Using GPAW with PBE, we calculated the mean nearest-neighbour distance and electron affinity of 9 films with (010) faces that contain carbon. The table summarizes the values.

\begin{tabular}{lrrrr}
\hline
crystal & crystal structure & film & mean nearest-neighbour distance (Å) & electron affinity (eV) \\
\hline
Si3Ge3SnC(010) & Cm & 3.8 Å & 2.14 & 4.180 \\
Si3Ge5C2(010) & Cm & 3.7 Å & 2.07 & 4.303 \\
Si2Ge2SnC(010) & Cm & 3.7 Å & 2.07 & 4.061 \\
Si6GeC(010) & Cm & 3.7 Å & 2.07 & 4.356 \\
Si2GeC(010) & Cm & 8.6 Å & 2.01 & 4.782 \\
HfTi2Si3C6(010) & Cm & 4.8 Å & 1.90 & 4.128 \\
Si3GeC4(010) & Cm & 7.1 Å & 1.74 & 4.635 \\
SiGe2C3(010) & Cm & 9.6 Å & 1.74 & 4.451 \\
LiBC5(010) & Amm2 & 11.5 Å & 1.53 & 4.955 \\
\hline
\end{tabular}

The mean nearest-neighbour distance and the electron affinity mostly move in opposite directions. A crystal with a larger mean nearest-neighbour distance usually has a smaller electron affinity. One exception: Si6GeC(010) has a larger mean nearest-neighbour distance than HfTi2Si3C6(010) (2.07 Å against 1.90 Å), while the electron affinity of Si6GeC(010) is larger (4.356 eV against 4.128 eV).

The same departure from the tendency is seen for Si3Ge3SnC(010) relative to Si2Ge2SnC(010). Si3Ge3SnC(010) has a larger mean nearest-neighbour distance, 2.14 Å as opposed to 2.07 Å. Its electron affinity is nevertheless larger, at 4.180 eV compared with 4.061 eV for Si2Ge2SnC(010). At the upper end of the mean nearest-neighbour distance values is Si3Ge3SnC(010), with 2.14 Å. At the lower end is LiBC5(010), with 1.53 Å.